Each row gives band gap and electron affinity for one of 7 films with (100) faces. The numbers were calculated with PBEsol, using GPAW 26.7.0. Before these calculations, all structures had been relaxed with PBE.

| crystal | crystal structure | film | band gap (eV) | electron affinity (eV) |
|---|---|---|---|---|
| MgZnF4(100) | Cmmm | 6.7 Å | 4.310 | 4.876 |
| GaInN2(100) | Pmn2_1 | 5.1 Å | 0.538 | 4.825 |
| Al10Ga5As9P6(100) | – | 10 Å, P at the surface | 0.788 | 4.562 |
| HfTiO4(100) | P-42_1m | 7.1 Å | 2.409 | 5.229 |
| SiGeO4(100) | P-42_1m | 6.5 Å | 2.852 | 5.607 |
| MnCdS2(100) | Pmn2_1 | 8.2 Å | 0.808 | 4.219 |
| Pb3SeS2(100) | C2/m | 19.3 Å | 0.392 | 3.974 |

SiGeO4(100) has the largest electron affinity here (5.607 eV). Pb3SeS2(100) has the smallest (3.974 eV). The electron affinity tends to follow the band gap. Higher values of one mostly come with higher values of the other. MnCdS2(100) breaks the pattern when set beside GaInN2(100). Its band gap is larger (0.808 eV against 0.538 eV). Its electron affinity, however, is smaller (4.219 eV against 4.825 eV).